The shortest interatomic distance and density of 6 elemental crystals appear in the table that follows. They come from calculations with LDA, carried out in the unnamed code.

```
crystal  structure  shortest distance (Å)  density (g/cm³)
Ru             hcp                   2.62             12.8
Sn         diamond                   2.80              5.8
Pd             fcc                   2.72             12.5
Hf             hcp                   3.06             14.2
Au             fcc                   2.86             19.7
Si         diamond                   2.34              2.4
```

The density and the shortest interatomic distance broadly rise together: the crystals with a higher density are, for the most part, those with a larger shortest interatomic distance. Compare Ru with Sn. The density of Ru is higher (12.8 g/cm³ against 5.8 g/cm³), while its shortest interatomic distance is smaller (2.62 Å against 2.80 Å).